We compute the surface energy and band gap of 9 films with (11-20) faces with PBE, using Quantum ESPRESSO, and collect the results in the table below.

| crystal | crystal structure | film | surface energy (J/m²) | band gap (eV) |
|---|---|---|---|---|
| LuF3(11-20) | P-3m1 | 3.9 Å | 0.1 | 7.585 |
| InAs(11-20) | wurtzite | 6.5 Å | 0.4 | 1.070 |
| CaGe2(11-20) | CdI2 type | 14.2 Å | 0.7 | 0.000 |
| ZrS(11-20) | WC type | 3.5 Å | 1.3 | 0.000 |
| ZrMoN2(11-20) | P-6m2 | 6.0 Å | 1.6 | 0.000 |
| NbAl(11-20) | WC type | 7.3 Å | 1.8 | 0.000 |
| SiC3(11-20) | R3m | 7.1 Å | 2.1 | 0.000 |
| Zr2CS(11-20) | P6_3/mmc | 6.8 Å | 2.2 | 0.000 |
| GaAlN2(11-20) | R-3m | 7.4 Å | 2.3 | 0.000 |

The surface energy and the band gap run in opposite directions: where the surface energy is higher, the band gap is usually smaller. The highest surface energy belongs to GaAlN2(11-20) (2.3 J/m²) and the lowest surface energy to LuF3(11-20) (0.1 J/m²).